## Films that contain zinc and their electron affinity, ionisation energy and band gap

The table lists electron affinity, ionisation energy and band gap for 9 films that contain zinc. All values were calculated with PBE in VASP. The calculations start from structures already relaxed with PBEsol.

```
crystal         crystal structure                     film  electron affinity (eV)  ionisation energy (eV)  band gap (eV)
Mg5Zn2O7(100)                C2/m                    9.4 Å                     2.6                     4.6          2.031
ZnCdSe2(010)                   Cm                   10.3 Å                     4.0                     5.7          1.649
ZnSe(10-10)                     –  10 Å, Se at the surface                     3.8                     5.6          1.768
ZnSiP2(11-20)                 R3m                    7.6 Å                     4.8                     5.3          0.547
MgZn4S5(100)                  I-4                   12.8 Å                     4.3                     6.0          1.713
ZnCdTe2(11-20)                  –   9 Å, Te at the surface                     3.6                     5.2          1.642
ZnSe2(110)                   Pa-3                    4.4 Å                     4.2                     5.2          1.019
Mg3ZnO4(10-10)                  –  12 Å, Zn at the surface                     3.6                     5.7          2.175
ZnO(10-10)               wurtzite                    8.4 Å                     4.7                     5.8          1.031
```

The band gap is largest for Mg3ZnO4(10-10) and smallest for ZnSiP2(11-20), at 2.175 eV and 0.547 eV respectively. As a rule, the entries with a larger band gap are those with a smaller electron affinity. Compare MgZn4S5(100) with ZnCdTe2(11-20). MgZn4S5(100) has the larger band gap, 1.713 eV against 1.642 eV, and still its electron affinity of 4.3 eV is larger than the 3.6 eV of ZnCdTe2(11-20). The 3 crystals that contain magnesium have a mean band gap of 1.973 eV, the others one of 1.276 eV.